A table of crystals of space group Pn-3m with their minimum direct gaps

Here are 7 crystals of space group Pn-3m together with their minimum direct gaps. These values are calculated, not measured: the method is HSE06, and the program is VASP. Before these calculations, the crystal structures had been relaxed with r2SCAN. The mean atomic mass listed here follows from the formula and does not depend on the calculations.

| crystal | minimum direct gap (eV) | mean atomic mass (u) |
|---|---|---|
| Na3LiO2 | 4.0 | 18 |
| K3LiO2 | 3.0 | 26 |
| Rb3LiO2 | 2.3 | 49 |
| Cu2O | 2.1 | 48 |
| Mg3P2 | 1.9 | 27 |
| Ag2O | 1.2 | 77 |
| Mg3Sb2 | 1.0 | 63 |

As a rule, a larger minimum direct gap tends to come with a lower mean atomic mass in this table, though not in every case. Compare Rb3LiO2 and Mg3P2. Rb3LiO2 has the larger minimum direct gap, 2.3 eV against 1.9 eV. But its mean atomic mass, 49 u, is higher than the 27 u of Mg3P2.

Now follow one element down its group in the periodic table: Na3LiO2 4.0 eV, K3LiO2 3.0 eV, Rb3LiO2 2.3 eV. The minimum direct gap falls at each step. The mean minimum direct gap is 3.1 eV for the 3 crystals that contain lithium and 1.6 eV for those that do not. Reading down the minimum direct gap column, Na3LiO2 has the largest value at 4.0 eV, and Mg3Sb2 has the smallest at 1.0 eV.